**Survey of mean nearest-neighbour distances across crystals of four elements**

Listed below are the mean nearest-neighbour distances of 12 crystals of four elements, as obtained from calculations at the PBE level with VASP 6.6.1. It should be added that the mean atomic mass follows from the formula alone and is not an outcome of the calculations.

| crystal | mean nearest-neighbour distance (Å) | mean atomic mass (u) |
|---|---|---|
| CaLa2SnO6 (R-3) | 2.175 | 53.3 |
| Sr3ZrMoO7 (I4mm) | 2.177 | 46.8 |
| Hf5P2CN2 (Cm) | 2.291 | 99.4 |
| NaScFe2O4 (P4/mmm) | 2.042 | 30.5 |
| Ti3VW2N6 (Amm2) | 2.115 | 53.9 |
| CdCu3Se2S2 (P3m1) | 2.338 | 65.6 |
| Ti2V3MoN6 (P3m1) | 2.082 | 35.7 |
| Si2Ge2PbC (Cm) | 2.220 | 70.1 |
| Mg2ScBiO6 (P4/mmm) | 2.137 | 39.9 |
| ScAl2Ga3As6 (P31m) | 2.496 | 63.1 |
| ZrHfS3O (Imma) | 2.313 | 63.6 |
| Sc2AlBN4 (R3m) | 2.071 | 23.0 |

Crystals with a larger mean nearest-neighbour distance tend to have a higher mean atomic mass as well, although the trend is not without exceptions. ScAl2Ga3As6 and Hf5P2CN2 go against this tendency. ScAl2Ga3As6 has the larger mean nearest-neighbour distance of the two (2.496 Å against 2.291 Å). Yet its mean atomic mass is lower: 63.1 u against 99.4 u. The largest mean nearest-neighbour distance in the table belongs to ScAl2Ga3As6, with 2.496 Å. At the other end of the range lies NaScFe2O4, with 2.042 Å.